Calculated density and longitudinal speed of sound of crystals of space group Pmn2_1 that contain sulfur

Here are 6 crystals of space group Pmn2_1 that contain sulfur, each with its density and longitudinal speed of sound as calculated with PBEsol in the unnamed plane-wave code.

| crystal | density (g/cm³) | longitudinal speed of sound (km/s) |
|---|---|---|
| Li2ZnSiS4 | 2.6 | 5.337 |
| ZnAg2SnS4 | 4.9 | 4.268 |
| In2SeS | 5.8 | 3.166 |
| GaInS2 | 4.8 | 3.766 |
| In2TeS | 5.9 | 2.965 |
| ZnAg2SiS4 | 4.5 | 4.731 |

On the whole, the density drops as the longitudinal speed of sound rises, though not in every case. ZnAg2SnS4 and GaInS2 go against this. ZnAg2SnS4 has the higher longitudinal speed of sound (4.268 km/s against 3.766 km/s), yet its density is higher (4.9 g/cm³ against 4.8 g/cm³).